### Calculated lattice parameter a and density of crystals of space group P-43m that contain carbon

The table below lists the lattice parameter a and density of 11 crystals of space group P-43m that contain carbon, calculated with PBE in VASP. The values of the mean atomic mass derive from the formula of each crystal, not from the calculations.

```
crystal  a (Å)  density (g/cm³)  mean atomic mass (u)
Zr4HfC3  5.085             7.32                 72.43
Zn4C     4.211             6.08                 54.71
WC4      3.547             8.62                 46.38
Ti4C     4.362             4.07                 40.70
NbC4     3.598             5.02                 28.19
ScSi3C4  4.545             3.14                 22.16
Si5C3    4.666             2.88                 22.06
ZrC7     4.036             4.43                 21.91
Si4C3    4.359             2.98                 21.20
Si3C4    4.414             2.56                 18.90
B4C3     3.856             2.30                 11.32
```

The lattice parameter a is largest for Zr4HfC3 (5.085 Å) and smallest for WC4 (3.547 Å). In the present data, the lattice parameter a gives no reliable indication of the density. Despite a similar lattice parameter a, 3.547 Å for WC4 and 3.598 Å for NbC4, the two crystals differ considerably in density: 8.62 g/cm³ and 5.02 g/cm³.